# Films that contain germanium: mean nearest-neighbour distance and work function

This table covers 9 films that contain germanium. For each one it gives the mean nearest-neighbour distance and work function. We calculated these with PBE, using CP2K.

```
crystal             crystal structure                     film  mean nearest-neighbour distance (Å)  work function (eV)
SiGe2Pb(11-20)                    R3m                    8.3 Å                                 2.52               4.311
Ta5Al4Ge6(0001)                     –  11 Å, Al at the surface                                 2.66               4.371
Ni3Pd5Ir2Ge10(100)                  –   9 Å, Ir at the surface                                 2.46               4.601
MoGe2(001)                       Pnma                    8.5 Å                                 2.60               4.056
RhGe(11-20)                  wurtzite                    3.7 Å                                 2.48               4.741
TiGe2(010)                       Fddd                    4.3 Å                                 2.64               4.740
YGe(001)                         Cmcm                   11.9 Å                                 2.81               3.295
AlCo2Ge(110)                        –   8 Å, Ge at the surface                                 2.45               4.538
TiNi4Si2Ge(001)                     –  12 Å, Ti at the surface                                 2.32               3.857
```

Of all the crystals, RhGe(11-20) has the largest work function (4.741 eV). YGe(001) has the smallest work function (3.295 eV). For these crystals, the work function does not follow the mean nearest-neighbour distance in any clear way.